Band gap, longitudinal speed of sound and Young's modulus for crystals that contain sodium

We calculated band gap, longitudinal speed of sound and Young's modulus for 16 crystals that contain sodium. The method was PBEsol. The program was the unnamed code. The results are listed below.

| crystal | structure | band gap (eV) | longitudinal speed of sound (km/s) | Young's modulus (GPa) |
|---|---|---|---|---|
| NaMgBO3 | C2/c | 3.695 | 7.014 | 90.77 |
| NaLi3I4 | Pm-3m | 4.037 | 3.032 | 31.91 |
| Na3P | ReO3 type | 0.338 | 4.737 | 17.12 |
| Na2TaNbO6 | R3 | 2.692 | 6.072 | 168.70 |
| NaTaO2 | P6_3/mmc | 1.358 | 5.898 | 276.57 |
| Na2LiLu3Rh3Sb3 | Imm2 | 0.203 | 4.184 | 128.55 |
| Na3CrI6 | P-31c | 1.457 | 2.210 | 12.74 |
| KNaAlGaTe4 | I222 | 0.796 | 2.934 | 33.27 |
| K3NaSe2O8 | P-3m1 | 3.820 | 4.122 | 44.38 |
| BaNa3Sr2P3 | Amm2 | 1.186 | 4.733 | 67.91 |
| Na6CdI8 | Fm-3m | 2.571 | 2.476 | 20.16 |
| NaPt2 | cubic Laves | 0.000 | 4.322 | 196.85 |
| Na2PdC2 | P-3m1 | 0.723 | 4.876 | 56.75 |
| NaSb | P2_1/c | 0.375 | 2.827 | 22.23 |
| Na2SrCdSb2 | Pmc2_1 | 0.204 | 3.323 | 39.82 |
| NaScZn4N4 | P2/m | 0.865 | 6.488 | 202.60 |

A higher Young's modulus tends to go with a higher longitudinal speed of sound. Na2SrCdSb2 and Na3P are one exception to this. The Young's modulus of Na2SrCdSb2 is higher (39.82 GPa against 17.12 GPa). Its longitudinal speed of sound is lower (3.323 km/s against 4.737 km/s). The longitudinal speed of sound ranges from 2.210 km/s for Na3CrI6 to 7.014 km/s for NaMgBO3. The 3 crystals that contain iodine have a mean longitudinal speed of sound of 2.573 km/s. The others have a mean of 4.733 km/s.

With PBEsol, calculated band gaps typically fall short of measured ones.